### Degree of spin polarisation near the Fermi level, maximum atomic spin moment and density of states near the Fermi level for a set of crystals that contain cobalt

This table records the degree of spin polarisation near the Fermi level, maximum atomic spin moment and density of states near the Fermi level calculated for 10 crystals that contain cobalt. VASP 6.6.1 was used with LAK throughout. The calculations used structures previously relaxed with PBEsol. The mean atomic mass was taken from the formula and was not calculated.

```
crystal	structure	mean atomic mass (u)	degree of spin polarisation (%)	max. spin moment of an atom (μB)	DOS within 0.2 eV of the Fermi level (states/eV per atom)
Al2CoCu2	R3m	48.0	16.8	1.7	0.348
La2CoO4	I4/mmm	57.2	22.6	2.4	0.107
FeCoB2	Pmn2_1	34.1	39.2	2.2	0.600
CoNi2Pt	P2/m	92.8	48.2	2.0	0.539
LaMnCoSi2	I-4m2	61.8	50.1	3.2	0.538
CoNiCu2	R-3m	61.2	51.0	2.0	0.544
ZnCo3C	Pm-3m	50.8	53.1	1.7	0.465
Co2NiIr	P3m1	92.2	56.4	2.0	0.660
CoCu	Pmm2	61.2	58.0	2.0	0.647
Co3Pd	Cmmm	70.8	64.6	2.1	0.673
```

For LaMnCoSi2 the mean atomic mass was 61.8 u and the maximum atomic spin moment 3.2 μB. For CoCu the mean atomic mass was almost the same, 61.2 u, while the maximum atomic spin moment was clearly different, 2.0 μB. No clear relation between the mean atomic mass and the maximum atomic spin moment was seen in this table.